# Results for crystals that contain tungsten: effective hole mass and minimum direct gap

For 10 crystals that contain tungsten, the effective hole mass and minimum direct gap were calculated with r2SCAN+D3(BJ), using GPAW. The values are collected below. The mean atomic mass is read off the formula, so it does not depend on the calculations.

| crystal | mean atomic mass (u) | hole mass (mₑ) | minimum direct gap (eV) |
|---|---|---|---|
| W4SeS7 (Cm) | 86.6 | 0.668 | 1.67 |
| W2TeS3 (Pmc2_1) | 98.6 | 0.831 | 1.47 |
| W4TeSe4S3 (Cm) | 106.3 | 0.844 | 1.29 |
| WMo3Se2S6 (Pm) | 68.5 | 0.765 | 1.55 |
| WMoSe4 (Pmma) | 99.3 | 0.889 | 1.34 |
| WMo3S8 (Cm) | 60.7 | 0.716 | 1.60 |
| W3SeS5 (Cm) | 87.9 | 0.673 | 1.91 |
| W4Se5S3 (Pm) | 102.2 | 0.746 | 1.46 |
| W2Se3S (C2/m) | 106.1 | 0.794 | 1.55 |
| W4Te3Se5 (Cm) | 126.1 | 0.981 | 1.19 |

Sorting by minimum direct gap roughly sorts by effective hole mass as well, but in the opposite direction. W2Se3S and W4Se5S3 go the other way. Although the minimum direct gap of W2Se3S is larger (1.55 eV versus 1.46 eV), its effective hole mass of 0.794 mₑ is larger than the 0.746 mₑ found for W4Se5S3. The minimum direct gap ranges from 1.19 eV for W4Te3Se5 up to 1.91 eV for W3SeS5.